We calculate the shear modulus, lattice parameter a and elastic constant C44 of 8 crystals of the CsCl type with PET-MAD-S 1.6, using UPET, and collect the results in the table below.

```
crystal  shear modulus (GPa)   a (Å)  C44 (GPa)
TiOs                    97.5  3.0891      74.67
HfRu                    86.0  3.2389      65.66
YAl                     38.8  3.6054      61.39
MgSc                    32.0  3.6014      56.76
ScCd                    35.3  3.5324      56.34
YCd                     31.3  3.7376      44.57
YAu                     30.4  3.5989      29.43
LaCd                    10.5  3.9188      23.43
```

For shear modulus, the values run between 10.5 GPa for LaCd and 97.5 GPa for TiOs. The table shows a tendency for elastic constant C44 and shear modulus to rise together. The tendency does not hold for MgSc and ScCd. With 56.76 GPa against 56.34 GPa, MgSc has the higher elastic constant C44, yet its shear modulus (32.0 GPa) is lower than that of ScCd (35.3 GPa). The 3 crystals that contain cadmium have a mean shear modulus of 25.7 GPa, the others one of 56.9 GPa. Going down a group in the series ScCd 35.3 GPa, YCd 31.3 GPa, LaCd 10.5 GPa, the shear modulus decreases at every step.